Elastic constant C11 and mean nearest-neighbour distance of crystals of space group P-4m2

This table covers 11 crystals of space group P-4m2. For each crystal it gives the elastic constant C11 and mean nearest-neighbour distance. The values come from calculations with PET-OMAD-S, run in UPET. Whether each of these crystals can be made is not shown by these calculations. Some have so far existed only on paper.

```
crystal      C11 (GPa)  mean nearest-neighbour distance (Å)
Al4Cu11Ag          156                               2.5627
AlTlSb2             77                               2.7282
CsKMgTe2            30                               3.1757
Si5Ge3             150                               2.3805
GeSiC2             432                               1.9156
ZnCd2HgTe4          65                               2.7519
GaAl3N4            371                               1.9019
B2AsN              328                               1.7755
Hf3WO8             429                               2.0652
TiNbAl4CuRu        165                               2.6894
LuZnAlC2           274                               2.1758
```

No crystal in the table has a mean nearest-neighbour distance above that of CsKMgTe2, which is 3.1757 Å. None has a mean nearest-neighbour distance below that of B2AsN, which is 1.7755 Å. Where the mean nearest-neighbour distance is larger, the elastic constant C11 is usually lower. GeSiC2 and B2AsN go against this tendency. The mean nearest-neighbour distance of GeSiC2 is larger, at 1.9156 Å against 1.7755 Å. Yet its elastic constant C11 is higher, at 432 GPa against 328 GPa.